## Results for point defects in crystals that contain gallium: density of states near the Fermi level and maximum shift of a host atom

In the table below are the density of states near the Fermi level and maximum shift of a host atom of 9 point defects in crystals that contain gallium. These values were not taken from elsewhere but calculated by us with PBEsol in GPAW.

\begin{tabular}{lrrrr}
\hline
crystal & crystal structure & defect & DOS within 0.4 eV of the Fermi level (states/eV per atom) & max. shift of a host atom (Å) \\
\hline
Ga3Sb2As & P3m1 & Ga interstitial, cell of 25 atoms & 0.1 & 0.141 \\
Be3Ga & P-6m2 & Ga vacancy, cell of 47 atoms & 0.2 & 0.110 \\
GaMoAs & Fmm2 & Mo vacancy, +0.8\% biaxial strain in the (110) plane, cell of 26 atoms & 0.3 & 0.101 \\
GaInAu & half-Heusler & Ga-on-Au antisite, cell of 24 atoms & 0.3 & 0.060 \\
Zr2GaBiTe2 & P-4m2 & Ga-on-Te antisite, cell of 24 atoms & 0.3 & 0.078 \\
GaIn2Te3 & P-3m1 & In vacancy, cell of 23 atoms & 0.4 & 0.129 \\
YGa3 & P6\_3/mmc & Y vacancy, cell of 23 atoms & 0.4 & 0.277 \\
Ti6Ga16Ni7 & Fm-3m & Ni interstitial, cell of 30 atoms & 0.5 & 0.314 \\
GaMo2C & P6\_3/mmc & Ga vacancy, cell of 31 atoms & 0.6 & 0.041 \\
\hline
\end{tabular}

Knowing the maximum shift of a host atom of a crystal in this table tells us little about its density of states near the Fermi level.